Density of states near the Fermi level and substitution energy across lead-doped crystals that contain aluminium

Below are density of states near the Fermi level and substitution energy of 17 lead-doped crystals that contain aluminium, calculated with r2SCAN using VASP 6.6.1.

\begin{tabular}{lrrrr}
\hline
crystal & crystal structure & defect & DOS within 0.4 eV of the Fermi level (states/eV per atom) & substitution energy (eV) \\
\hline
Nb6AlGa & Pm-3 & Pb-doped, cell of 32 atoms & 1.15 & 1.1 \\
TiAl & P4/mmm & Pb-doped, cell of 32 atoms & 0.78 & 1.0 \\
Ti3AlC & Pm-3m & Pb-doped, cell of 40 atoms & 0.69 & 0.7 \\
AlRu & CsCl type & Pb-doped, cell of 32 atoms & 0.59 & 2.3 \\
AlCo & CsCl type & Pb-doped, cell of 32 atoms & 0.56 & 4.2 \\
Ti2Al2Cu2PtIr & P-4m2 & Pb-doped, cell of 32 atoms & 0.46 & 2.3 \\
Ta2Al5Ag & P4/mmm & Pb-doped, cell of 32 atoms & 0.37 & -0.4 \\
Al5Cu & P-3m1 & Pb-doped, cell of 24 atoms & 0.37 & 1.9 \\
TiAl6Mo & C2/m & Pb-doped, cell of 48 atoms & 0.33 & 4.9 \\
LuAl3 & P6\_3/mmc & Pb-doped, cell of 24 atoms & 0.31 & 1.1 \\
MnAl12 & Im-3 & Pb-doped, cell of 26 atoms & 0.30 & 1.7 \\
Al5Co2 & P6\_3/mmc & Pb-doped, cell of 28 atoms & 0.29 & 3.7 \\
Al3Ni2 & P-3m1 & Pb-doped, cell of 30 atoms & 0.26 & 1.8 \\
Al3Rh2Ru & P4/mmm & Pb-doped, cell of 24 atoms & 0.26 & 3.7 \\
Al3Pt2 & P-3m1 & Pb-doped, cell of 45 atoms & 0.17 & 2.6 \\
Li5Al4 & C2/m & Pb-doped, cell of 72 atoms & 0.14 & -0.1 \\
AlGaInBSb4 & Cm & Pb-doped, cell of 32 atoms & 0.11 & 1.0 \\
\hline
\end{tabular}

The highest density of states near the Fermi level belongs to Pb-doped Nb6AlGa (1.15 states/eV per atom) and the lowest to Pb-doped AlGaInBSb4 (0.11 states/eV per atom). I see no consistent link between the substitution energy and the density of states near the Fermi level in these data. These are neutral defects. Atoms added or removed are taken from or put into the pure elements.